Mean nearest-neighbour distance, minimum direct gap, density and formation energy of crystals of space group R3m

The table contains 9 crystals of space group R3m. For each crystal it shows the mean nearest-neighbour distance, minimum direct gap, density and formation energy, calculated with vdW-DF-cx in SIESTA 5.4.2.

| crystal | mean nearest-neighbour distance (Å) | minimum direct gap (eV) | density (g/cm³) | formation energy (eV/atom) |
|---|---|---|---|---|
| B4SbAs2P | 2.07 | 1.39 | 4.92 | 0.045 |
| YScIn2N4 | 2.32 | 1.28 | 6.76 | -1.132 |
| HfSiC2 | 1.98 | 1.24 | 7.23 | -0.065 |
| Ca2Zn5O7 | 2.00 | 1.19 | 4.61 | -2.032 |
| ZrSiC2 | 1.99 | 0.99 | 4.43 | -0.019 |
| Al4SbAs2P | 2.47 | 0.83 | 3.50 | -0.392 |
| Al5Sb3As2 | 2.56 | 0.44 | 3.96 | -0.245 |
| SnBiSbTe4 | 3.11 | 0.25 | 6.85 | -0.232 |
| Bi3SbTe6 | 3.11 | 0.24 | 7.33 | -0.215 |

Crystals with a larger minimum direct gap mostly have a smaller mean nearest-neighbour distance. This is a tendency, not a strict rule. Compare YScIn2N4 and ZrSiC2. YScIn2N4 has the larger minimum direct gap, 1.28 eV against 0.99 eV. Its mean nearest-neighbour distance, however, is larger: 2.32 Å against 1.99 Å.